Using WC as implemented in SIESTA, we obtain the density, net spin moment per atom and volume per atom of 12 crystals that contain tungsten, shown in the table.

```
crystal  structure  density (g/cm³)  net moment per atom (μB)  volume per atom (Å³)
CoCuW6        Pm-3           17.291                      0.16                  14.7
CoW      CsCl type           15.226                      0.85                  13.2
HfFe2W      P4/mmm           13.867                      0.49                  14.2
VW3O8         Cmmm            9.379                      0.08                  10.8
Hf2VWO8       Cmmm            8.517                      0.25                  11.7
NiWO4         P2/c            8.102                      0.33                  10.5
VWO4          Cmmm            7.882                      0.31                  10.5
FeWO4         P2/c            7.764                      0.67                  10.8
MnWO4         P2/c            7.436                      0.83                  11.3
Zr2VWO8       Cmmm            6.356                      0.25                  11.9
TiV2WO8         Pm            6.177                      0.26                  10.3
Ti2VWO8       Cmmm            6.019                      0.23                  10.5
```

Knowing the volume per atom of a crystal here says little about its net spin moment per atom. Of all crystals listed, CoW shows the largest net spin moment per atom, at 0.85 μB, while VW3O8 shows the smallest, at 0.08 μB.

Calculations of this kind do not show whether all of these crystals can be made, and some of them exist only on paper.